**Crystals of space group Pmm2 that contain selenium and their calculated lattice parameter a and band gap**

The table below contains 8 crystals of space group Pmm2 that contain selenium, together with their lattice parameter a and band gap as calculated in the unnamed code with PBE+D3(BJ).

\begin{tabular}{lrr}
\hline
crystal & a (Å) & band gap (eV) \\
\hline
ZnCdTeSe & 4.391 & 0.47 \\
ZrHfTi2Se8 & 3.613 & 0.00 \\
ZnHgTeSe & 4.399 & 0.00 \\
Cu2TeSe & 3.047 & 0.00 \\
W2SeS3 & 3.185 & 0.86 \\
Zr3TiSe8 & 3.685 & 0.22 \\
ZnBeTeSe & 3.929 & 1.45 \\
ZnPbTeSe & 4.279 & 0.00 \\
\hline
\end{tabular}

In this set of crystals, the lattice parameter a does not follow the band gap in any recognizable way. Measured band gaps are usually larger than those calculated with PBE+D3(BJ).